For 8 crystals of space group P3m1, the elastic constant C44 and density given here were calculated with GFN1-xTB, using tblite.

| crystal | C44 (GPa) | density (g/cm³) |
|---|---|---|
| ZrW3Se5S3 | 10.9 | 8.15 |
| TaW2MoS8 | 6.5 | 7.28 |
| GaInAsP | 21.8 | 4.94 |
| Si3Ge3Sn2 | 17.6 | 4.46 |
| AlGaIn4P6 | 22.4 | 4.15 |
| Si3Ge2Sn | 24.8 | 4.00 |
| Al4As3P | 24.1 | 3.50 |
| Al3GaIn2P6 | 25.3 | 3.39 |

The elastic constant C44 and the density tend to move in opposite directions: a higher elastic constant C44 usually comes with a lower density. For ZrW3Se5S3 (elastic constant C44 10.9 GPa, density 8.15 g/cm³) and TaW2MoS8 (elastic constant C44 6.5 GPa, density 7.28 g/cm³), the tendency fails: the higher elastic constant C44 belongs to ZrW3Se5S3, yet its density is higher. The 3 crystals that contain aluminium have a mean density of 3.68 g/cm³, and the others one of 5.77 g/cm³. The density is highest for ZrW3Se5S3 and lowest for Al3GaIn2P6, with values of 8.15 g/cm³ and 3.39 g/cm³.